### The formation energy and mean nearest-neighbour distance of crystals that contain hafnium

The formation energy and mean nearest-neighbour distance of 10 crystals that contain hafnium are shown below. They were computed with VASP at the PBEsol level. The column for mean atomic mass is taken from the formula of each crystal. It is not a calculated result.

| crystal | structure | formation energy (eV/atom) | mean nearest-neighbour distance (Å) | mean atomic mass (u) |
|---|---|---|---|---|
| HfSn3Se8 | Pmmm | -0.38 | 2.7698 | 97 |
| ZrHf2CN2 | C2 | -1.70 | 2.2558 | 81 |
| Hf3TiC4 | Pmmm | -0.97 | 2.2485 | 79 |
| Hf2Ta3C5 | I4/mmm | -0.82 | 2.2226 | 96 |
| Hf5NbC4 | P-3m1 | -0.73 | 2.2131 | 103 |
| Hf2Co12P7 | P-6 | -0.89 | 2.2099 | 61 |
| Sr3Hf2TaO9 | P4/mmm | -3.30 | 2.1943 | 63 |
| ZrHfSnPb3O9 | Cm | -2.25 | 2.1118 | 77 |
| ZrHfSn2O6 | P4mm | -2.56 | 2.0918 | 60 |
| ZrHfSn2O8 | P422 | -2.62 | 2.0360 | 53 |

Most crystals with a higher formation energy also show a higher mean atomic mass. The tendency does not hold for Hf2Co12P7 and ZrHf2CN2. The formation energy of Hf2Co12P7 is higher: -0.89 eV/atom against -1.70 eV/atom. But its mean atomic mass is lower: 61 u against 81 u.

The formation energy of ZrHfSn2O6, -2.56 eV/atom, is higher than the -3.30 eV/atom of Sr3Hf2TaO9. Even so, the mean atomic mass of ZrHfSn2O6 is lower, at 60 u compared with 63 u for Sr3Hf2TaO9. This is also an exception. Of the crystals in the table, HfSn3Se8 has the highest formation energy, at -0.38 eV/atom. Sr3Hf2TaO9 has the lowest, at -3.30 eV/atom.